The mean nearest-neighbour distance, Debye temperature and formation energy of 12 crystals of four elements follow. They were calculated with SevenNet 0.13.0, using SevenNet-0+D3(BJ).

```
crystal      structure  mean nearest-neighbour distance (Å)  elastic Debye temperature (K)  formation energy (eV/atom)
SiGe3N4O2           P1                                 1.74                          524.3                     -0.9248
NaLiTa2O6           R3                                 1.99                          462.3                     -2.7471
Rb2KNb3O9         P3m1                                 2.10                          324.5                     -2.4864
Ba2NbAlO6        Fm-3m                                 2.15                          523.1                     -3.0105
Ba2TaAlO6        Fm-3m                                 2.16                          485.1                     -3.1290
KLaHf2O6          Pmm2                                 2.19                          453.8                     -3.4163
Ba3Zr2HfO9      P4/mmm                                 2.27                          500.4                     -3.4071
ZnAl2SiAs4       I-42m                                 2.40                          297.9                     -0.2929
Ba2Hf2S3O3        Fmmm                                 2.42                          373.6                     -2.6827
Mg3ZnCd2Se6         P1                                 2.54                          208.3                     -0.9145
Cd2HgSeS2         Imm2                                 2.57                          146.3                     -0.4910
MgCdHg2Te4          Pm                                 2.80                          114.0                     -0.3393
```

There is a negative tendency. Where the Debye temperature is higher, the mean nearest-neighbour distance is mostly smaller. Not every pair fits. For Ba3Zr2HfO9 the Debye temperature is 500.4 K and the mean nearest-neighbour distance is 2.27 Å. For Rb2KNb3O9 they are 324.5 K and 2.10 Å. The mean nearest-neighbour distance of Ba3Zr2HfO9 is larger, although its Debye temperature is higher.